## Band gaps in crystals that contain oxygen, calculated values

The table holds 12 crystals that contain oxygen. It lists their band gaps. FLEUR MaX-R8.1 was used to compute these with PBEsol. The geometry of each crystal was first relaxed with PBE. The mean atomic mass is a property of the formula. The calculations do not produce it.

```
crystal             mean atomic mass (u)  band gap (eV)
LaCuSbO (P4/nmm)                      85           0.00
Cu2PbO2 (C2/c)                        73           0.64
Ba2ZrSnO6 (Fm-3m)                     58           3.75
GePbO4 (Cmmm)                         57           0.00
ZrHfO4 (P2_1/m)                       56           4.17
ZrHfO4 (Pban)                         56           4.20
In2O3 (Pbcn)                          56           0.65
LiBiO3 (R-3)                          53           1.12
La2Zr2O7 (Fd-3m)                      52           3.90
Sr2TiRuO6 (P4/mmm)                    42           0.00
MgZnO2 (R3m)                          30           1.55
LiNiO2 (Fd-3m)                        24           0.00
```

The mean atomic mass does not follow the band gap in any clear way here. The 4 crystals that contain zirconium have a mean band gap of 4.00 eV. The remaining crystals average 0.49 eV. Some of these crystals exist only on paper. Whether all of them can be made is not shown by such calculations.